# Calculated volume per atom and Debye temperature for crystals that contain yttrium

Here we look at 11 crystals that contain yttrium. Their volume per atom and Debye temperature were calculated with SevenNet-0 in SevenNet and are given in the table. The mean atomic mass simply follows from each formula and does not come from the calculations.

```
crystal,volume per atom (Å³),mean atomic mass (u),elastic Debye temperature (K)
Y2Sc4Al3InN10 (C2/m),11.471,34.7,654.74
YAlInN3 (P3m1),12.124,45.5,485.12
YAlIn2N4 (Cmmm),12.313,50.2,493.49
YScTaNbO8 (P2),12.653,44.6,411.75
YScSi2O7 (C2/c),12.664,27.5,574.12
Y4TaNb2SbO16 (C2),12.725,45.8,443.05
YAlO3 (P3m1),12.846,32.8,402.63
LaYSc2O6 (Pmn2_1),13.092,41.4,519.16
Y4ZrHfO10 (Amm2),15.962,49.1,403.55
Y2TaAs3O (Immm),21.691,85.6,253.20
La3YTe4O4 (C2),23.266,90.0,249.54
```

Crystals with a larger volume per atom mostly have a lower Debye temperature. Not every pair fits. LaYSc2O6 has a volume per atom of 13.092 Å³ and YScTaNbO8 one of 12.653 Å³, so the volume per atom of LaYSc2O6 is larger, but the Debye temperature of LaYSc2O6 is higher: 519.16 K, compared with 411.75 K for YScTaNbO8. Whether all of these crystals can be made is not something these calculations can answer, and some of them have so far only been described on paper.